The following table gives calculated values of distance to the site's neighbours and change in volume per atom for 7 point defects in crystals that contain sulfur. All values were obtained with SevenNet-l3i5+D3(BJ) in SevenNet.

```
crystal	crystal structure	defect	mean distance to neighbours (Å)	change in volume (%)
Sn3Se4S2	P3m1	6.25% Bi	2.8380	2.6
In4Se3S	P3m1	6.25% Pb, +1% biaxial strain in the (0001) plane	2.8277	1.1
HgS	zinc blende	12.5% Pb	2.7711	3.7
HfSnS4	P3m1	6.25% As	2.6691	0.4
ZrHf2S6	P-3m1	P-doped, cell of 36 atoms	2.5424	-0.2
MnCd2S3	P3m1	5.56% In	2.4875	0.0
Mo2Se3S	P3m1	P-doped, cell of 36 atoms	2.4285	0.1
```

Crystals with a larger distance to the site's neighbours tend, on the whole, to have a larger change in volume per atom as well. P-doped ZrHf2S6 departs from this tendency. Its distance to the site's neighbours is larger than that of P-doped Mo2Se3S (2.5424 Å against 2.4285 Å), yet its change in volume per atom is smaller (-0.2 % against 0.1 %).